Band gap and mean nearest-neighbour distance of crystals with the zinc-blende structure from calculation

We calculated the band gap and mean nearest-neighbour distance of 6 crystals with the zinc-blende structure with AM05+SOC in VASP, and the table collects the results. Unlike the other columns, the mean atomic mass comes directly from the formula, not from the calculations.

| crystal | mean atomic mass (u) | band gap (eV) | mean nearest-neighbour distance (Å) |
|---|---|---|---|
| SnC | 65.36 | 0.795 | 2.186 |
| InN | 64.41 | 0.000 | 2.161 |
| GaN | 41.87 | 1.824 | 1.946 |
| CdTe | 120.00 | 0.409 | 2.827 |
| GaAs | 72.32 | 0.349 | 2.454 |
| InAs | 94.87 | 0.000 | 2.643 |

Among these crystals, GaN has the smallest mean nearest-neighbour distance, 1.946 Å, while that of CdTe is largest, 2.827 Å. The order by mean atomic mass and the order by mean nearest-neighbour distance agree for every crystal in the table.